Computed ionisation energy, electron affinity, surface energy and minimum direct gap for selected films with (110) faces

The table below listed the ionisation energy, electron affinity, surface energy and minimum direct gap of 7 films with (110) faces, all calculated with r2SCAN in VASP.

| crystal | crystal structure | film | ionisation energy (eV) | electron affinity (eV) | surface energy (J/m²) | minimum direct gap (eV) |
|---|---|---|---|---|---|---|
| TiO2(110) | P4_2/mnm | 13.0 Å | 7.73 | 5.3 | 0.655 | 2.457 |
| AlSb(110) | zinc blende | 6.5 Å | 5.16 | 4.9 | 0.687 | 0.675 |
| BAs(110) | zinc blende | 15.2 Å | 5.28 | 4.7 | 1.594 | 1.740 |
| AlP(110) | zinc blende | 17.4 Å | 5.96 | 4.4 | 1.044 | 1.849 |
| TlI(110) | CsCl type | 11.9 Å | 5.75 | 3.5 | 0.135 | 2.474 |
| ZrHfO4(110) | I4_1/a | 3.6 Å | 6.42 | 2.2 | 1.079 | 4.276 |
| Li2ClF(110) | P4/mmm | 21.2 Å | 7.88 | 0.7 | -0.262 | 7.239 |

In this set, the ionisation energy ranged from 5.16 eV for AlSb(110) to 7.88 eV for Li2ClF(110). When the crystals were compared by ionisation energy and by minimum direct gap, a higher ionisation energy was mostly matched by a larger minimum direct gap. For TiO2(110) compared with TlI(110), the tendency was reversed. The ionisation energy was 7.73 eV against 5.75 eV, while the minimum direct gap was 2.457 eV against 2.474 eV, so TiO2(110) had the higher ionisation energy and still the smaller minimum direct gap.